Density of states near the Fermi level and degree of spin polarisation near the Fermi level of crystals that contain carbon

We calculated density of states near the Fermi level and degree of spin polarisation near the Fermi level for 7 crystals that contain carbon with LDA. GPAW was used for all runs. The results are listed below.

\begin{tabular}{lrrr}
\hline
crystal & structure & DOS within 0.2 eV of the Fermi level (states/eV per atom) & degree of spin polarisation (\%) \\
\hline
Fe2CO & R-3m & 0.926 & 75 \\
FeCoC2O6 & R-3 & 0.852 & 100 \\
TiCrCN & P4/mmm & 0.775 & 44 \\
CoNiC2 & P4/mmm & 0.748 & 25 \\
TaCrC2 & R-3m & 0.727 & 43 \\
TaNbCrC3 & P3m1 & 0.571 & 38 \\
TaNbCrC3 & I4mm & 0.521 & 24 \\
\hline
\end{tabular}

The degree of spin polarisation near the Fermi level and the density of states near the Fermi level tend to increase together in this table. The tendency does not hold for FeCoC2O6 and Fe2CO. Here FeCoC2O6 has the higher degree of spin polarisation near the Fermi level, 100 % against 75 %, but a lower density of states near the Fermi level, 0.852 states/eV per atom against 0.926 states/eV per atom. FeCoC2O6 has the highest degree of spin polarisation near the Fermi level in the table, at 100 %. TaNbCrC3 (I4mm) has the lowest, at 24 %.